Calculated minimum direct gaps of crystals that contain barium

The table lists the minimum direct gaps of 12 crystals that contain barium, calculated with PBEsol in FLEUR. The mean atomic mass is not a calculated result but follows directly from the formula.

| crystal | minimum direct gap (eV) | mean atomic mass (u) |
|---|---|---|
| BaSrTi2O6 (Pmm2) | 2.1 | 41.67 |
| BaTiSO2 (P4/mmm) | 0.8 | 49.85 |
| BaCaSn2O6 (P4/mmm) | 2.0 | 51.08 |
| BaTi2PbO6 (Amm2) | 2.4 | 53.63 |
| Ba2NbInO6 (Fm-3m) | 3.7 | 57.84 |
| BaSrO2 (R-3m) | 2.5 | 64.24 |
| Ba2TaBiO6 (R-3) | 2.5 | 76.06 |
| Ba2TaBiO6 (Fm-3m) | 2.5 | 76.06 |
| BaO (P6_3/mmc) | 2.2 | 76.66 |
| Ba2PCl (R-3m) | 1.0 | 85.27 |
| BaSe2 (I4/mmm) | 1.0 | 98.42 |
| Ba4Te3Se (Pm-3m) | 1.5 | 126.39 |

In terms of minimum direct gap, Ba2NbInO6 comes top with 3.7 eV and BaTiSO2 bottom with 0.8 eV. The minimum direct gap and the mean atomic mass do not appear to be related in any consistent way here. Splitting the table, the 9 crystals that contain oxygen give a mean minimum direct gap of 2.3 eV, while the others give 1.2 eV.